The longitudinal speed of sound, Poisson's ratio, volume per atom and elastic constant C13 of crystals that contain niobium

The table below lists the longitudinal speed of sound, Poisson's ratio, volume per atom and elastic constant C13 of 11 crystals that contain niobium, all calculated with PET-MAD-S 1.6 in UPET.

```
crystal,structure,longitudinal speed of sound (km/s),Poisson's ratio,volume per atom (Å³),C13 (GPa)
TiNb2AlC2,P6_3/mmc,7.8,0.206,13.03,113.83
Nb7V,I4/mmm,4.1,0.443,17.66,96.48
TaNbSi2,P4/mmm,5.3,0.333,16.71,38.74
Ti2NbCN2,I4/mmm,8.7,0.244,10.19,109.67
Ta3Nb,P4/mmm,3.4,0.393,18.20,114.81
NbAl6W,P4/mmm,6.5,0.234,15.25,49.96
Ta2NbRu4W,P4mm,4.4,0.397,15.56,177.73
Ta4NbP5,P-6m2,5.5,0.224,15.76,124.19
Nb2AsP,P-6m2,6.5,0.225,16.71,114.36
Nb5MoAs3C3,P3m1,6.4,0.296,14.09,156.27
HfNbVN3,I4mm,6.6,0.297,10.61,120.42
```

As a general pattern, the volume per atom tends to be smaller where the longitudinal speed of sound is higher. Some crystals may not follow it. Exceptions do occur, such as Nb2AsP compared with Ta2NbRu4W. With 6.5 km/s against 4.4 km/s, Nb2AsP has the higher longitudinal speed of sound, but its volume per atom (16.71 Å³) is larger than that of Ta2NbRu4W (15.56 Å³).